The table covers 11 point defects in crystals that contain silicon. Their gap between filled and empty levels and maximum atomic spin moment were obtained from calculations with r2SCAN+rVV10 in VASP. All calculations start from structures previously relaxed with PBEsol.

```
crystal     crystal structure                                      defect  gap between filled and empty levels (eV)  max. spin moment of an atom (μB)
Si5Ge4Sn3                P3m1  Si vacancy (site 4 of 5), cell of 35 atoms                                      0.00                              0.00
Si3N4                  P6_3/m                   S-doped, cell of 42 atoms                                      0.57                              0.04
ZnCdSiO4           I2_12_12_1         Zn-on-Si antisite, cell of 28 atoms                                      0.05                              0.37
SnSiO4                 C222_1                                     12.5% P                                      1.45                              0.38
TiSi3O8                  Immm                   P-doped, cell of 36 atoms                                      0.66                              0.41
La2Ti2SiO9               C2/m  La vacancy (7-fold site), cell of 27 atoms                                      0.00                              0.68
Ge2SiN4                P2_1/m  Ge vacancy (site 2 of 2), cell of 27 atoms                                      0.16                              0.68
ZrHfSi2O8               I-4m2  Si vacancy (site 1 of 2), cell of 35 atoms                                      0.08                              0.76
TiSi2O6                    C2                  Nb-doped, cell of 36 atoms                                      0.35                              0.77
TiSiO4                   P321                  Ag-doped, cell of 36 atoms                                      0.67                              0.84
Si6Ge5Sn                 P3m1                  Mn-doped, cell of 36 atoms                                      0.03                              3.44
```

No systematic dependence of the gap between filled and empty levels on the maximum atomic spin moment is apparent. The mean maximum atomic spin moment is 1.37 μB for the 3 crystals that contain germanium and 0.53 μB for all others. The maximum atomic spin moment ranges from 0.00 μB for the Si vacancy in Si5Ge4Sn3 to 3.44 μB for Mn-doped Si6Ge5Sn.